None of the numbers in this table were measured. They are the band gaps of 12 crystals of space group Fm-3m, computed with PBE0 in VASP 6.6.1. Before these calculations, each structure was relaxed with another method, PBEsol. One column is different in kind: the mean atomic mass is simply worked out from the formula of each crystal.

| crystal | band gap (eV) | mean atomic mass (u) |
|---|---|---|
| Sr2TaInO6 | 6.7 | 56.7 |
| SrCaHf2O6 | 6.1 | 58.1 |
| BaSrHf2O6 | 6.0 | 67.8 |
| Ba2TiSnO6 | 5.3 | 53.7 |
| SrHf2PbO6 | 5.2 | 74.8 |
| Rb2NiF6 | 5.2 | 38.2 |
| Cs2NiF6 | 5.1 | 48.7 |
| Sr2HfTiO6 | 4.8 | 49.8 |
| LuNbPb2O6 | 4.5 | 77.8 |
| Rb2TaNbO6 | 3.7 | 54.1 |
| Ba2TiPbO6 | 3.6 | 62.6 |
| Li3Sb | 1.9 | 35.6 |

No crystal here exceeds Sr2TaInO6 in band gap, which reaches 6.7 eV, and none falls below Li3Sb, at 1.9 eV. Knowing the mean atomic mass of a crystal here tells us little about its band gap. The 5 crystals that contain strontium have a mean band gap of 5.8 eV, while the rest average 4.2 eV.